The following values are calculated, not measured: defect formation energy and maximum shift of a host atom for 13 hydrogen interstitials, obtained with PBEsol in VASP 6.6.1.

| crystal | crystal structure | defect | defect formation energy (eV) | max. shift of a host atom (Å) |
|---|---|---|---|---|
| HfTiW2O8 | Cmm2 | H interstitial, cell of 25 atoms | 0.80 | 0.42 |
| SnSeS | I4_1md | H interstitial, cell of 25 atoms | 0.21 | 0.18 |
| AlInSbAs | R3m | H interstitial, cell of 29 atoms | 0.55 | 0.34 |
| Si | Ia-3 | H interstitial, cell of 33 atoms | 0.47 | 0.14 |
| Ta4NbN5 | P-6m2 | H interstitial, cell of 41 atoms | 0.99 | 0.05 |
| Li3N | P6_3/mmc | H interstitial, cell of 25 atoms | 1.19 | 0.09 |
| MgTe | wurtzite | H interstitial, cell of 37 atoms | 1.86 | 0.15 |
| Zn3Hg3Te5Se | P3m1 | H interstitial, cell of 37 atoms | 1.15 | 1.39 |
| GaAlP2 | P-4m2 | H interstitial, cell of 33 atoms | 1.76 | 0.88 |
| Ir3Mo | Cu3Au type | H interstitial, cell of 33 atoms | 0.68 | 0.08 |
| ScN | rock salt | H interstitial, cell of 33 atoms | 0.75 | 0.12 |
| Zr2TaC2N | I4/mmm | H interstitial, cell of 31 atoms | 1.19 | 0.07 |
| Zr | fcc | H interstitial, cell of 28 atoms | -0.76 | 0.03 |

The defect formation energy and the maximum shift of a host atom vary largely independently of each other in these data. Of the crystals listed, the H interstitial in MgTe has the highest defect formation energy, at 1.86 eV, while the H interstitial in Zr has the lowest, at -0.76 eV.

Only neutral defects are considered here, and the energies assume exchange of atoms with the pure elements.